# Density of states near the Fermi level, degree of spin polarisation near the Fermi level and net spin moment per atom: calculated values for crystals that contain nickel

The 11 crystals that contain nickel in this table are compared by density of states near the Fermi level, degree of spin polarisation near the Fermi level and net spin moment per atom. The calculations used PBEsol and were run in Quantum ESPRESSO 7.5. The crystal structures were relaxed beforehand with PBE. The mean atomic masses are determined by the formulas, not by the calculations.

```
crystal      structure  DOS within 0.2 eV of the Fermi level (states/eV per atom)  mean atomic mass (u)  degree of spin polarisation (%)  net moment per atom (μB)
CoNiB             Ima2                                                      1.107                    43                             46.5                      0.27
TaNiO4            Cmmm                                                      0.395                    51                             10.9                      0.19
MnNi3       Cu3Au type                                                      1.025                    58                              0.3                      1.20
Fe2Co3Ni3         P4mm                                                      0.811                    58                             62.0                      1.53
Ni5Pt             Pmmm                                                      1.663                    81                             76.1                      0.62
FeNi3Pt           I4mm                                                      1.317                    85                             68.7                      0.99
CdNiAg3Se4       P-43m                                                      0.742                    90                              1.9                      0.11
Co2NiIr           R-3m                                                      1.355                    92                             50.4                      1.17
Co2NiPt         P4/mmm                                                      1.088                    93                             68.4                      1.21
V2NiPt3Si2          Pm                                                      0.789                   100                              6.7                      0.06
Ni5Au3          I4/mmm                                                      1.576                   111                             76.6                      0.32
```

No crystal in the table exceeds the density of states near the Fermi level of Ni5Pt, which is 1.663 states/eV per atom, and none falls below that of TaNiO4, which is 0.395 states/eV per atom. As a rule, a higher density of states near the Fermi level goes with a higher degree of spin polarisation near the Fermi level, though not in every case. The tendency does not hold for MnNi3 and TaNiO4. The density of states near the Fermi level of MnNi3, 1.025 states/eV per atom, is higher than that of TaNiO4, 0.395 states/eV per atom, but its degree of spin polarisation near the Fermi level, 0.3 %, is lower than the 10.9 % of TaNiO4.